# Crystals of space group I-43d, calculated Young's modulus and bulk modulus

Calculated values (SevenNet-l3i5, SevenNet) of the Young's modulus and bulk modulus are listed for 6 crystals of space group I-43d. Unlike the other columns, the mean atomic mass is not a result of the calculations but of the formula.

| crystal | mean atomic mass (u) | Young's modulus (GPa) | bulk modulus (GPa) |
|---|---|---|---|
| Zr3As4 | 82 | 112.23 | 137.9 |
| Sn3N4 | 59 | 115.99 | 91.9 |
| Zr3P4 | 57 | 117.94 | 150.0 |
| Zr3N4 | 47 | 76.03 | 136.2 |
| Ge3N4 | 39 | 251.27 | 181.9 |
| Si3N4 | 20 | 377.04 | 251.3 |

Crystals with a higher Young's modulus mostly have a higher bulk modulus as well. Sn3N4 and Zr3As4 go against this. Sn3N4 has the higher Young's modulus (115.99 GPa against 112.23 GPa), yet its bulk modulus is lower: 91.9 GPa against 137.9 GPa. Range of the Young's modulus: from 76.03 GPa for Zr3N4 to 377.04 GPa for Si3N4. Of the crystals, 3 contain zirconium. Their mean Young's modulus is 102.07 GPa, against 248.10 GPa for the others. In the series Zr3N4 76.03 GPa, Zr3P4 117.94 GPa, Zr3As4 112.23 GPa, one element moves down its group, but the Young's modulus neither rises nor falls throughout.